**Films that contain cobalt: calculated density of states near the Fermi level and work function**

Below are density of states near the Fermi level and work function of 8 films that contain cobalt. They come from PBE calculations run in VASP 6.6.1. All structures come from an earlier relaxation with PBEsol.

```
crystal	crystal structure	film	DOS within 0.2 eV of the Fermi level (states/eV per atom)	work function (eV)
CoRh2Ru(100)	–	8 Å, Ru at the surface	1.53	5.22
Co3Ag(100)	Pmmn	8.2 Å	1.07	4.83
Fe3Co5Ag2(110)	–	10 Å, Ag at the surface	0.76	4.72
FeCoNi(010)	–	9 Å, Fe at the surface	1.17	4.64
TiTaCo2Si2(100)	Pmn2_1	3.6 Å	0.95	4.46
Hf3Co2Ge3(001)	Cmcm	13.2 Å	0.72	4.44
Al3CoNi2(10-10)	P-3m1	14.0 Å	0.62	4.40
SrCo2P2(101)	I4/mmm	7.1 Å	0.53	4.15
```

- Of all entries, CoRh2Ru(100) has the highest density of states near the Fermi level (1.53 states/eV per atom). SrCo2P2(101) has the lowest (0.53 states/eV per atom).
- As a tendency, a larger work function goes with a higher density of states near the Fermi level.
- The tendency does not hold for Co3Ag(100) and FeCoNi(010). Co3Ag(100) has a larger work function (4.83 eV vs. 4.64 eV). Its density of states near the Fermi level is nonetheless lower (1.07 states/eV per atom vs. 1.17 states/eV per atom).